The table below lists the formation energy, elastic constant C33 and volume per atom of 17 crystals of three elements, calculated with SevenNet-l3i5 in SevenNet 0.13.0. The mean atomic mass column needs no calculation of the crystal. The formula fixes it.

| crystal | formation energy (eV/atom) | C33 (GPa) | volume per atom (Å³) | mean atomic mass (u) |
|---|---|---|---|---|
| InB3N4 (P3m1) | -0.3037 | 647 | 8.0 | 25.41 |
| TiMoN2 (P6_3/mmc) | -0.9529 | 585 | 10.1 | 42.96 |
| ScAlN2 (P4/mmm) | -1.4277 | 343 | 10.2 | 24.99 |
| TaMnFe4 (P-6m2) | -0.1144 | 263 | 12.4 | 76.54 |
| Fe2Co3Pt3 (P4mm) | -0.1396 | 232 | 12.8 | 109.22 |
| YGaO3 (P6_3/mmc) | -2.6982 | 226 | 12.8 | 41.33 |
| Lu3GaO6 (R-3) | -3.2264 | 213 | 12.9 | 69.06 |
| Al7Co4Ni3 (P3m1) | -0.1396 | 247 | 12.9 | 42.91 |
| NbGeC2 (P3m1) | 0.2694 | 307 | 13.4 | 47.39 |
| Ir8Si7Ge (R3) | -0.5462 | 288 | 13.7 | 112.94 |
| Ta2MnFe (P4/mmm) | -0.2371 | 287 | 14.1 | 118.17 |
| PdIrGe (P-62m) | -0.3187 | 198 | 15.4 | 123.76 |
| Rb2Zr2O5 (P4/mmm) | -2.6334 | 102 | 17.3 | 48.15 |
| Zr3Au4Pb2 (P-62m) | -0.2115 | 91 | 21.2 | 163.99 |
| Si2Ge3Sn (P3m1) | 0.0498 | 111 | 24.2 | 65.46 |
| CdPbP2 (P-4m2) | 0.0930 | 67 | 28.4 | 95.39 |
| SrCa2As2 (P-3m1) | -1.1694 | 44 | 31.2 | 63.52 |

The elastic constant C33 ranges from 44 GPa for SrCa2As2 up to 647 GPa for InB3N4. There is a clear tendency in the table. Crystals whose volume per atom is larger usually have an elastic constant C33 that is lower. One pair that goes against it is Ir8Si7Ge (volume per atom 13.7 Å³, elastic constant C33 288 GPa) and YGaO3 (volume per atom 12.8 Å³, elastic constant C33 226 GPa). Ir8Si7Ge has the larger volume per atom, yet its elastic constant C33 is higher. TiMoN2 and ScAlN2 have nearly the same volume per atom (10.1 Å³ and 10.2 Å³), but their elastic constant C33 differs clearly: 585 GPa against 343 GPa.